Molybdenum-doped crystals that contain tungsten compared by density of states near the Fermi level, substitution energy and change in volume per atom

For 8 molybdenum-doped crystals that contain tungsten, the table gives density of states near the Fermi level, substitution energy and change in volume per atom as calculated with PBEsol in VASP.

| crystal | crystal structure | defect | DOS within 0.4 eV of the Fermi level (states/eV per atom) | substitution energy (eV) | change in volume (%) |
|---|---|---|---|---|---|
| HfW2 | cubic Laves | Mo-doped, cell of 24 atoms | 0.5 | 1.59 | −1.066 |
| YTaW4 | F-43m | Mo-doped, cell of 24 atoms | 0.5 | 0.89 | −0.376 |
| Ir3W | P6_3/mmc | Mo-doped, cell of 24 atoms | 0.6 | 0.03 | −0.108 |
| WB2 | P6_3/mmc | Mo-doped, cell of 48 atoms | 0.3 | −0.38 | −0.041 |
| TaW3Si8 | P4/mmm | Mo-doped, cell of 24 atoms | 0.2 | −0.39 | −0.050 |
| RbKWCl6 | F-43m | Mo-doped, cell of 36 atoms | 0.8 | −0.44 | 0.065 |
| TiWCS | P-6m2 | Mo-doped, cell of 32 atoms | 0.4 | −0.54 | −0.004 |
| HfWO4 | Cmmm | Mo-doped, cell of 24 atoms | 0.5 | −0.75 | 0.597 |

The substitution energy is highest for Mo-doped HfW2 (1.59 eV) and lowest for Mo-doped HfWO4 (−0.75 eV). A tendency is clear: where the change in volume per atom is larger, the substitution energy is mostly lower. Compare Mo-doped WB2 with Mo-doped TaW3Si8: Mo-doped WB2 has the larger change in volume per atom, −0.041 % against −0.050 %, and still its substitution energy (−0.38 eV) is higher than that of Mo-doped TaW3Si8 (−0.39 eV). For these energies, the defects are neutral and the pure elements serve as the source and sink of atoms.